This table covers 6 crystals of space group P6_3/mmc. The columns give elastic constant C33 and Poisson's ratio, calculated with PBEsol using the unnamed code.

| crystal | C33 (GPa) | Poisson's ratio |
|---|---|---|
| MgWN2 | 539.72 | 0.197 |
| Nb3AlC2 | 351.75 | 0.221 |
| GaInO3 | 279.06 | 0.320 |
| ScTi2N | 229.03 | 0.262 |
| GaInS3 | 143.16 | 0.347 |
| GaInSe3 | 112.64 | 0.377 |

- As a tendency, a higher elastic constant C33 goes with a lower Poisson's ratio.
- One exception involves GaInO3 and ScTi2N. Of the two, GaInO3 has the higher elastic constant C33, 279.06 GPa to 229.03 GPa. Its Poisson's ratio, at 0.320, is higher than the 0.262 of ScTi2N.
- The Poisson's ratio ranges from 0.197 for MgWN2 to 0.377 for GaInSe3.
- In the series GaInO3 0.320, GaInS3 0.347, GaInSe3 0.377, one element moves down a group. The Poisson's ratio rises at each step.
- Averaged over the 3 crystals that contain indium, the Poisson's ratio is 0.348. The remaining crystals give 0.227.